**Calculated mean nearest-neighbour distance and maximum zone-centre phonon frequency without LO shift for crystals that contain arsenic**

Here are 14 crystals that contain arsenic with their mean nearest-neighbour distance and maximum zone-centre phonon frequency without LO shift. The values were calculated with SevenNet-l3i5, using SevenNet. The mean atomic mass is fixed by the formula, so it is not something the calculations produced.

```
crystal	structure	mean nearest-neighbour distance (Å)	max. phonon at Γ, no LO shift (cm⁻¹)	mean atomic mass (u)
In5SbAs3P	R3m	2.67	301.69	95.16
EuPd2AsP	P4mm	2.57	291.06	94.14
In5As4P	Cm	2.64	303.45	90.48
GaInAs2	P-4m2	2.56	218.03	83.60
Nb2AsP	Imm2	2.58	331.52	72.93
Cu3As	ReO3 type	2.27	346.67	66.39
Al5InSb2As4	Pmm2	2.56	345.43	66.08
AlBSbAs	R3m	2.26	573.54	58.62
Ti2NbAs2C	P3m1	2.39	540.27	58.42
Al4SbAs3	Amm2	2.52	345.73	56.81
LaAsO4	Cmc2_1	1.91	762.71	46.30
Al4As3P	Pmm2	2.43	406.78	45.46
Cu6AsPO8	P23	1.84	903.67	38.45
CaAsO3	Fm-3m	2.06	660.09	32.60
```

There is a tendency for a larger mean nearest-neighbour distance to go with a lower maximum zone-centre phonon frequency without LO shift. It is a tendency, not a strict rule. The tendency does not hold for In5As4P and GaInAs2. Although In5As4P has a larger mean nearest-neighbour distance (2.64 Å against 2.56 Å), its maximum zone-centre phonon frequency without LO shift (303.45 cm⁻¹) is higher than that of GaInAs2 (218.03 cm⁻¹). Of the crystals in the table, In5SbAs3P has the largest mean nearest-neighbour distance (2.67 Å) and Cu6AsPO8 the smallest mean nearest-neighbour distance (1.84 Å).